# Computed values of change in volume per atom, distance to the site's neighbours and substitution energy for point defects in crystals that contain gallium

The following values of change in volume per atom, distance to the site's neighbours and substitution energy were computed for 9 point defects in crystals that contain gallium. All calculations were performed with r2SCAN in the unnamed code.

```json
[
  {"crystal": "Ba2NbGaO6", "crystal structure": "P4/mmm", "defect": "N-doped, cell of 40 atoms", "change in volume (%)": 0.40, "mean distance to neighbours (Å)": 2.0092, "substitution energy (eV)": 5.46},
  {"crystal": "GaAs", "crystal structure": "zinc blende", "defect": "Ta-doped, cell of 32 atoms", "change in volume (%)": 1.10, "mean distance to neighbours (Å)": 2.5215, "substitution energy (eV)": 2.28},
  {"crystal": "Ga2In2AsN3", "crystal structure": "R3m", "defect": "Pb-doped, cell of 32 atoms", "change in volume (%)": 1.55, "mean distance to neighbours (Å)": 2.2994, "substitution energy (eV)": 2.21},
  {"crystal": "GaAlAs2", "crystal structure": "P3m1", "defect": "Pb-doped, cell of 48 atoms", "change in volume (%)": 1.81, "mean distance to neighbours (Å)": 2.7148, "substitution energy (eV)": 1.96},
  {"crystal": "GaInSb2", "crystal structure": "R3m", "defect": "Ge-doped, cell of 32 atoms", "change in volume (%)": -0.48, "mean distance to neighbours (Å)": 2.7199, "substitution energy (eV)": 1.16},
  {"crystal": "GaIn2AsP2", "crystal structure": "Cm", "defect": "Cd-doped, cell of 36 atoms", "change in volume (%)": -0.20, "mean distance to neighbours (Å)": 2.5671, "substitution energy (eV)": 1.05},
  {"crystal": "Ta2GaC", "crystal structure": "P6_3/mmc", "defect": "Sn-doped, cell of 32 atoms", "change in volume (%)": 1.27, "mean distance to neighbours (Å)": 2.9942, "substitution energy (eV)": 0.85},
  {"crystal": "Ga6Sb3As2P", "crystal structure": "Cm", "defect": "Sn-doped, cell of 24 atoms", "change in volume (%)": -0.41, "mean distance to neighbours (Å)": 2.5974, "substitution energy (eV)": 0.72},
  {"crystal": "V2GaC", "crystal structure": "P6_3/mmc", "defect": "Ge-doped, cell of 32 atoms", "change in volume (%)": -0.09, "mean distance to neighbours (Å)": 2.7923, "substitution energy (eV)": 0.14}
]
```

The substitution energy and the distance to the site's neighbours are seen to move in opposite directions in most cases, so that crystals with a higher substitution energy tend to show a smaller distance to the site's neighbours. An exception to this is found in Pb-doped GaAlAs2 and Cd-doped GaIn2AsP2. The substitution energy of Pb-doped GaAlAs2 is higher (1.96 eV against 1.05 eV), yet its distance to the site's neighbours is larger, at 2.7148 Å compared with 2.5671 Å.

The same is observed for Ge-doped GaInSb2 relative to Sn-doped Ga6Sb3As2P: with 1.16 eV against 0.72 eV, the substitution energy of Ge-doped GaInSb2 is higher, and yet its distance to the site's neighbours is larger, at 2.7199 Å compared with 2.5974 Å. The substitution energy ranges from 0.14 eV for Ge-doped V2GaC to 5.46 eV for N-doped Ba2NbGaO6.